# Surface energy, density of states near the Fermi level and mean nearest-neighbour distance of films with (110) faces

We calculate the surface energy, density of states near the Fermi level and mean nearest-neighbour distance of 11 films with (110) faces with PBEsol in VASP 6.6.1 and collect the values in the table below.

| crystal | crystal structure | film | surface energy (J/m²) | DOS within 0.2 eV of the Fermi level (states/eV per atom) | mean nearest-neighbour distance (Å) |
|---|---|---|---|---|---|
| LaSb(110) | rock salt | 11.4 Å | 1.06 | 0.4 | 3.18 |
| CdSe(110) | rock salt | 12.0 Å | 0.55 | 0.1 | 2.70 |
| SrPdPtAs2(110) | P4/nmm | 8.9 Å | 0.84 | 0.5 | 2.61 |
| PtIr4(110) | I4/m | 4.3 Å | 3.45 | 1.7 | 2.59 |
| AlGaRu2(110) | P4/mmm | 8.4 Å | 2.26 | 1.0 | 2.56 |
| Al2NiCu(110) | P4/mmm | 4.1 Å | 1.52 | 0.4 | 2.46 |
| TiAlCoNi(110) | P4mm | 6.2 Å | 1.83 | 0.7 | 2.43 |
| Fe4Co(110) | I4/m | 8.9 Å | 2.97 | 0.8 | 2.40 |
| HfN(110) | rock salt | 7.9 Å | 3.09 | 0.6 | 2.16 |
| Ti2CN(110) | P4/mmm | 4.2 Å | 1.81 | 0.4 | 2.06 |
| FeCoB(110) | Fmmm | 7.1 Å | 3.00 | 0.8 | 2.02 |

The density of states near the Fermi level peaks at 1.7 states/eV per atom for PtIr4(110) and bottoms out at 0.1 states/eV per atom for CdSe(110). A higher surface energy tends to go with a higher density of states near the Fermi level. HfN(110) and AlGaRu2(110) go against this tendency: HfN(110) has the higher surface energy (3.09 J/m² against 2.26 J/m²), yet its density of states near the Fermi level is lower (0.6 states/eV per atom against 1.0 states/eV per atom). Al2NiCu(110) and SrPdPtAs2(110) form one more exception. Al2NiCu(110) has the higher surface energy, 1.52 J/m² against 0.84 J/m², but the density of states near the Fermi level of Al2NiCu(110), at 0.4 states/eV per atom, is lower than the 0.5 states/eV per atom we find for SrPdPtAs2(110).